For this exercise we computed the band gaps of 13 crystals of space group Cmmm that contain germanium with PBEsol, using FLEUR, and collected the results in the following table. The column with the mean atomic mass is derived from the formula and does not come from the calculations. The calculations cannot tell us whether each of these crystals can be made, and a few of them exist only on paper.

| crystal | band gap (eV) | mean atomic mass (u) |
|---|---|---|
| ZrHfCo4Ge4 | 0.0 | 79.6 |
| Co3Si2Ge | 0.0 | 50.9 |
| CaMgHfGe2 | 0.0 | 77.6 |
| CaGe2 | 0.0 | 61.8 |
| WGeO4 | 0.0 | 53.4 |
| GeSnO4 | 0.9 | 42.6 |
| TiGeO4 | 1.2 | 30.7 |
| ZrGeO4 | 1.4 | 38.0 |
| Hf2SiGeO8 | 1.6 | 48.8 |
| HfGeO4 | 1.6 | 52.5 |
| HfGe2SnO8 | 1.8 | 47.5 |
| SiGeO4 | 3.0 | 27.5 |
| Si3GeO8 | 3.9 | 23.7 |

If you plot the band gap against the mean atomic mass, most points follow a falling trend, so a higher mean atomic mass usually means a smaller band gap. You can see an exception in HfGeO4 and GeSnO4: HfGeO4 has the higher mean atomic mass of the two, 52.5 u compared with 42.6 u, and still its band gap (1.6 eV) is larger than that of GeSnO4 (0.9 eV). Compare also HfGe2SnO8 with TiGeO4. Although HfGe2SnO8 has the higher mean atomic mass, 47.5 u as opposed to 30.7 u, the band gap of HfGe2SnO8 is larger: 1.8 eV against 1.2 eV for TiGeO4. Averaged over the 9 crystals that contain oxygen, the band gap comes to 1.7 eV, compared with 0.0 eV for the rest of the table. Although the mean atomic mass of WGeO4 (53.4 u) is close to that of HfGeO4 (52.5 u), the band gap is 0.0 eV for WGeO4 and 1.6 eV for HfGeO4. Consider the series TiGeO4 1.2 eV, ZrGeO4 1.4 eV, HfGeO4 1.6 eV, in which a single element is replaced by the next one down its group. The band gap grows at each step.